Using RPBE in GPAW 26.7.0, we computed the band gap, lattice parameter c and density of 7 crystals of space group P3m1 that contain lead. The table summarizes these results. Unlike the other columns, the mean atomic mass comes from the formula.

| crystal | band gap (eV) | c (Å) | mean atomic mass (u) | density (g/cm³) |
|---|---|---|---|---|
| Si5Pb | 0.0 | 10.06 | 57.9 | 4.026 |
| Si4GePb | 0.0 | 10.14 | 65.4 | 4.405 |
| MgPbTeSe | 1.0 | 7.93 | 109.5 | 4.682 |
| Pb2SbCl | 0.6 | 8.73 | 142.9 | 5.923 |
| Pb2SbBr | 0.5 | 8.98 | 154.0 | 6.095 |
| Pb2TeSe | 1.3 | 6.81 | 155.2 | 5.959 |
| SiPb3 | 0.0 | 8.03 | 162.4 | 7.060 |

A larger lattice parameter c usually goes with a smaller band gap in this set. The trend does not hold for Pb2SbBr and SiPb3. Pb2SbBr has a lattice parameter c of 8.98 Å, which is larger than the 8.03 Å of SiPb3. Its band gap of 0.5 eV is still larger than the 0.0 eV of SiPb3. With lattice parameters c of 7.93 Å and 8.03 Å, MgPbTeSe and SiPb3 are almost equal in lattice parameter c. Their band gaps, 1.0 eV and 0.0 eV, are well apart. The 3 crystals that contain silicon have a mean lattice parameter c of 9.41 Å. The remaining crystals average 8.11 Å.